# Results for sheets that contain selenium: ionisation energy and electron affinity

Using LDA in Quantum ESPRESSO, we calculate the ionisation energy and electron affinity for each of 8 sheets that contain selenium. The table shows the values. These calculations start from structures that we relax beforehand with PBE+D3(BJ).

```
crystal                   form  ionisation energy (eV)  electron affinity (eV)
SnSe2                 4 layers                     6.1                     5.6
ZrHfSe4           single layer                     5.7                     5.4
GaSe                  2 layers                     5.7                     4.4
HfSe2     parallel, Se over Hf                     5.7                     5.4
Sb2Se3                3 layers                     5.4                     5.3
MoSe2                 4 layers                     5.2                     4.4
WSe2                  4 layers                     5.1                     4.1
Sb2Te2Se              2 layers                     5.0                     4.7
```

The ionisation energy tends to rise with the electron affinity: where the electron affinity is larger, the ionisation energy is mostly higher too. Sb2Se3 and GaSe go against this tendency. The electron affinity of Sb2Se3 is larger (5.3 eV against 4.4 eV), yet its ionisation energy is lower (5.4 eV against 5.7 eV).